I calculated change in volume per atom and distance to the site's neighbours for 11 point defects in crystals that contain bismuth with SevenNet-0, using SevenNet 0.13.0. The results are collected in the table below.

```
crystal    crystal structure                      defect  change in volume (%)  mean distance to neighbours (Å)
YbBiSb                  Amm2  Ge-doped, cell of 36 atoms                  -0.7                             3.47
TlBiTe2                 R-3m  Ca-doped, cell of 28 atoms                  -1.0                             3.29
Bi                      R-3m                    6.25% Pb                   0.1                             3.20
Li3Bi                  Fm-3m  Pb-doped, cell of 32 atoms                   5.9                             3.17
NaBiS2                  R-3m  Cl-doped, cell of 28 atoms                   1.2                             3.03
LuPtBi          half-Heusler                      25% Ni                  -2.7                             2.82
AgBiTe2                 R-3m   P-doped, cell of 28 atoms                  -1.0                             2.73
BiSeO                 I4/mmm   F-doped, cell of 30 atoms                   1.0                             2.51
ScFeBi2O6                 R3  Ti-doped, cell of 40 atoms                   0.0                             2.01
Bi2SiO5               Cmc2_1  Sb-doped, cell of 32 atoms                   5.6                             2.01
Li2NbBiO6                 R3  Mo-doped, cell of 40 atoms                  -0.4                             1.97
```

I find the largest change in volume per atom for Pb-doped Li3Bi (5.9 %) and the smallest for LuPtBi with 25% Ni (-2.7 %). Comparing the distance to the site's neighbours with the change in volume per atom, I find no consistent pattern. I obtain almost equal distances to the site's neighbours for Bi with 6.25% Pb and Pb-doped Li3Bi, 3.20 Å and 3.17 Å, yet a change in volume per atom of 0.1 % for Bi with 6.25% Pb and 5.9 % for Pb-doped Li3Bi.